The table below gives the minimum direct gap and formation energy of 8 crystals that contain fluorine, all calculated with PBEsol in Quantum ESPRESSO.

\begin{tabular}{lrrr}
\hline
crystal & structure & minimum direct gap (eV) & formation energy (eV/atom) \\
\hline
YTeF & P4/nmm & 0.3 & -2.587 \\
Na2ScAuF6 & Fm-3m & 1.2 & -2.509 \\
SrPbI2F2 & R-3m & 3.0 & -2.233 \\
ZrSiN2F2 & Fdd2 & 3.1 & -2.060 \\
CsBiF6 & R-3 & 3.2 & -2.253 \\
LiMg5O3F5 & R3m & 4.0 & -3.038 \\
Li3Cl2F & I4/mmm & 6.2 & -2.159 \\
Cs2NaScF6 & Fm-3m & 7.1 & -3.343 \\
\hline
\end{tabular}

Of the crystals in the table, ZrSiN2F2 has the highest formation energy, -2.060 eV/atom, and Cs2NaScF6 the lowest formation energy, -3.343 eV/atom. Sorting by minimum direct gap does not sort the formation energy in any recognizable way.